# Films with (001) faces: calculated density of states near the Fermi level and work function

We calculate the density of states near the Fermi level and work function of 10 films with (001) faces with revPBE, using GPAW, and collect the results in the table below. You start from structures that were already relaxed with PBE.

| crystal | crystal structure | film | DOS within 0.2 eV of the Fermi level (states/eV per atom) | work function (eV) |
|---|---|---|---|---|
| Nb4AlTe8(001) | F-43m | 11.2 Å | 0.478 | 4.7 |
| TiN(001) | rock salt | 8.5 Å | 0.530 | 2.6 |
| In(001) | bcc | 9.5 Å | 0.452 | 3.7 |
| AuSb2(001) | Pa-3 | 10.2 Å | 0.383 | 4.1 |
| Ti2NbN3(001) | I4/mmm | 19.4 Å | 0.449 | 3.0 |
| AuSn4(001) | – | 10 Å, Sn at the surface | 0.471 | 4.2 |
| TiGe2(001) | Fddd | 8.8 Å | 0.939 | 3.8 |
| TiSi2(001) | Fddd | 10.7 Å | 0.607 | 3.6 |
| WGe2(001) | I4/mmm | 12.4 Å | 0.724 | 4.4 |
| HfSi(001) | Pnma | 5.2 Å | 0.908 | 4.0 |

Knowing the work function of a crystal here tells you little about its density of states near the Fermi level.